Calculated densities of states near the Fermi level of crystals of two elements

The densities of states near the Fermi level given here for 8 crystals of two elements were obtained by calculation, with PBEsol+SOC as the method and VASP 6.6.1 as the code. A prior relaxation with PBEsol provided the crystal structures on which these calculations are based. No calculation is needed for the mean atomic mass, since it follows from the formula alone.

```
crystal  structure  mean atomic mass (u)  DOS within 0.2 eV of the Fermi level (states/eV per atom)
Re5Mo3      P4/mmm                152.36                                                        0.9
CoW           Pmma                121.39                                                        0.9
Ru3As        Pm-3n                 94.53                                                        1.7
CoSn        P6/mmm                 88.82                                                        0.7
HfB2        P6/mmm                 66.70                                                        0.1
FeGe        P6/mmm                 64.24                                                        0.8
VS2         rutile                 38.35                                                        0.8
MnAl2       P4/mmm                 36.30                                                        0.5
```

- The two properties tend to move together: where the density of states near the Fermi level is higher, the mean atomic mass is usually higher too.
- The tendency does not hold for VS2 and HfB2. Here the crystal with the higher density of states near the Fermi level is VS2 (0.8 states/eV per atom against 0.1 states/eV per atom), but the mean atomic mass of VS2 (38.35 u) is lower than that of HfB2 (66.70 u).
- The highest density of states near the Fermi level in this set belongs to Ru3As (1.7 states/eV per atom), and the lowest density of states near the Fermi level belongs to HfB2 (0.1 states/eV per atom).